## Effective hole mass, effective electron mass and minimum direct gap calculated for crystals of three elements

LMBJ calculations with VASP were performed for 8 crystals of three elements, and the resulting effective hole mass, effective electron mass and minimum direct gap are given in the table. The geometries used here were obtained from an earlier relaxation with r2SCAN. Mean atomic masses were obtained from the formulae rather than from the calculations.

| crystal | structure | hole mass (mₑ) | electron mass (mₑ) | mean atomic mass (u) | minimum direct gap (eV) |
|---|---|---|---|---|---|
| Zr3HfO8 | R-3m | 0.769 | 1.302 | 48 | 5.148 |
| AlGaTe2 | I4/mcm | 0.414 | 0.527 | 88 | 0.601 |
| NbRhGe | half-Heusler | 0.401 | 0.198 | 89 | 0.980 |
| NbRhSi | half-Heusler | 0.391 | 0.181 | 75 | 0.826 |
| B2SeC | I-42d | 0.387 | 0.355 | 28 | 1.703 |
| Al3Sb2As | Imm2 | 0.256 | 0.304 | 67 | 1.716 |
| GaAlSb2 | Pmn2_1 | 0.193 | 0.170 | 85 | 1.020 |
| In3As2P | I-4m2 | 0.156 | 0.062 | 88 | 0.826 |

- In most cases, the effective electron mass is larger where the effective hole mass is larger.
- An exception is provided by NbRhGe and B2SeC: NbRhGe has the larger effective hole mass (0.401 mₑ against 0.387 mₑ), yet its effective electron mass is smaller (0.198 mₑ against 0.355 mₑ).
- Another deviation is observed for NbRhSi relative to Al3Sb2As. The effective hole mass of NbRhSi is larger, at 0.391 mₑ compared with 0.256 mₑ, whereas its effective electron mass is smaller, at 0.181 mₑ compared with 0.304 mₑ.